## Crystals that contain zinc: calculated volume per atom and density

The table gives the volume per atom and density calculated for 8 crystals that contain zinc. The calculations were performed with VASP 6.6.1 at the PBE level. The values of the mean atomic mass follow from the formula of each crystal and are not computed quantities.

<table>
<tr><th>crystal</th><th>structure</th><th>volume per atom (Å³)</th><th>mean atomic mass (u)</th><th>density (g/cm³)</th></tr>
<tr><td>ZnBe3Se</td><td>Cm</td><td>13.9</td><td>34.28</td><td>4.083</td></tr>
<tr><td>Zn2Be3Se5</td><td>Cm</td><td>19.8</td><td>55.27</td><td>4.637</td></tr>
<tr><td>ZnGa2F</td><td>P4/mmm</td><td>16.7</td><td>55.96</td><td>5.567</td></tr>
<tr><td>ZnCu3</td><td>Pm-3n</td><td>12.8</td><td>64.00</td><td>8.277</td></tr>
<tr><td>ZnSbO</td><td>P4/mmm</td><td>20.0</td><td>67.71</td><td>5.616</td></tr>
<tr><td>ZnAs</td><td>CsCl type</td><td>17.9</td><td>70.15</td><td>6.519</td></tr>
<tr><td>ZnSe2</td><td>Pnnm</td><td>22.2</td><td>74.44</td><td>5.558</td></tr>
<tr><td>Zn5CdTe6</td><td>P1</td><td>30.7</td><td>100.41</td><td>5.436</td></tr>
</table>

A higher mean atomic mass is generally accompanied by a larger volume per atom, although the trend is not strict. Contrary to this tendency, ZnCu3 has a higher mean atomic mass than Zn2Be3Se5 (64.00 u against 55.27 u), while its volume per atom is smaller (12.8 Å³ against 19.8 Å³). Among the crystals considered, Zn5CdTe6 has the largest volume per atom, at 30.7 Å³, while the smallest volume per atom, 12.8 Å³, is obtained for ZnCu3.

It is generally found that PBE gives volumes slightly above the measured values and, correspondingly, densities slightly below them.